## Calculated density of states near the Fermi level and Fermi velocity of crystals of the Cu3Au type

The table lists the density of states near the Fermi level and Fermi velocity of 6 crystals of the Cu3Au type, calculated with mBEEF in VASP 6.6.1. The mean atomic mass is fixed by the formula and does not depend on the calculations.

| crystal | DOS within 0.2 eV of the Fermi level (states/eV per atom) | mean Fermi velocity (×10⁵ m/s) | mean atomic mass (u) |
|---|---|---|---|
| CrRh3 | 0.921 | 5.164 | 90.18 |
| Mn3Ge | 0.859 | 1.571 | 59.36 |
| InPd3 | 0.782 | 3.724 | 108.52 |
| TiAl3 | 0.543 | 5.401 | 32.20 |
| InAu3 | 0.294 | 12.515 | 176.43 |
| InCu3 | 0.277 | 11.833 | 76.36 |

Crystals with a higher Fermi velocity tend to have a lower density of states near the Fermi level. The trend does not hold for CrRh3 relative to Mn3Ge: Fermi velocity 5.164 ×10⁵ m/s against 1.571 ×10⁵ m/s, density of states near the Fermi level 0.921 states/eV per atom against 0.859 states/eV per atom. The crystal with the higher Fermi velocity thus has the higher density of states near the Fermi level. InAu3 has the highest Fermi velocity in the table, 12.515 ×10⁵ m/s. The lowest is that of Mn3Ge, 1.571 ×10⁵ m/s.